### Films with (100) faces: computed electron affinity, ionisation energy and minimum direct gap

The electron affinity, ionisation energy and minimum direct gap of 11 films with (100) faces, calculated at the PBE+D3 level with GPAW, are listed in the table. The crystal structures were not relaxed in these calculations but taken from a prior relaxation with PBE.

```
crystal,crystal structure,film,electron affinity (eV),ionisation energy (eV),minimum direct gap (eV)
Ga4In2SbAsP4(100),–,"8 Å, Sb at the surface",3.8,5.0,1.289
CaCdF4(100),Pmmn,7.8 Å,3.3,7.1,3.791
Ga2InAsP2(100),–,"8 Å, As at the surface",3.9,5.1,1.370
BAsO4(100),I-4,6.9 Å,3.3,6.6,3.316
SiO2(100),rutile,8.5 Å,4.0,8.6,4.614
CdSnO3(100),C2/m,17.4 Å,6.1,6.8,0.775
MgH2(100),rutile,13.5 Å,2.7,6.1,3.684
Ga3As2P(100),Imm2,4.0 Å,3.7,5.4,1.859
Ga2O3(100),C2/m,12.1 Å,5.0,7.0,1.994
InCuSe2(100),Pmn2_1,6.2 Å,4.1,4.8,0.667
Ga4In2AsP4N(100),–,"8 Å, N at the surface",4.2,5.2,0.979
```

- The minimum direct gaps range from 0.667 eV for InCuSe2(100) to 4.614 eV for SiO2(100).
- A higher ionisation energy is generally accompanied by a larger minimum direct gap, although the trend is not strict.
- An exception is provided by CdSnO3(100) and Ga2InAsP2(100): CdSnO3(100) has the higher ionisation energy (6.8 eV against 5.1 eV), yet its minimum direct gap is smaller (0.775 eV against 1.370 eV).
- For the 4 crystals that contain indium, the minimum direct gap averages 1.076 eV, against 2.862 eV for all other entries.